### Calculated density and volume per atom of crystals of space group Pmm2 that contain carbon

Calculations with PBEsol in VASP 6.6.1 provide the density and volume per atom of the 13 crystals of space group Pmm2 that contain carbon gathered in the table below.

```
crystal     density (g/cm³)  volume per atom (Å³)
CrW2MoC4             11.955                  9.79
TaNb3C4               9.367                 11.25
Mo2AsC                8.874                 13.04
MoSnPbC               8.569                 21.02
Sn5C3                 6.744                 19.38
Si2Ge3Pb2C            6.392                 22.75
Si3PbC4               5.913                 11.92
CdGeCS                5.401                 17.61
Ti2CN                 5.045                 10.02
Si3SnC4               4.508                 11.56
Si2SnC                4.503                 17.23
Si3GeC4               3.968                 10.72
Si6GeC5               3.601                 11.58
```

Of the crystals listed, Si2Ge3Pb2C has the largest volume per atom, 22.75 Å³, and CrW2MoC4 the smallest, at 9.79 Å³. In this table the density does not follow the volume per atom in any evident manner.

Density follows directly from two quantities: the mean atomic mass and the volume per atom. Their ratio, taken in u per Å³ and multiplied by 1.6605, yields the density in g/cm³. Where a single element is replaced by the next one down its group, the volume per atom rises each time, as the series Si3GeC4 10.72 Å³, Si3SnC4 11.56 Å³, Si3PbC4 11.92 Å³ shows. Among the 3 crystals that contain lead, the volume per atom is 18.56 Å³ on average, while the remaining crystals give a mean of 13.22 Å³.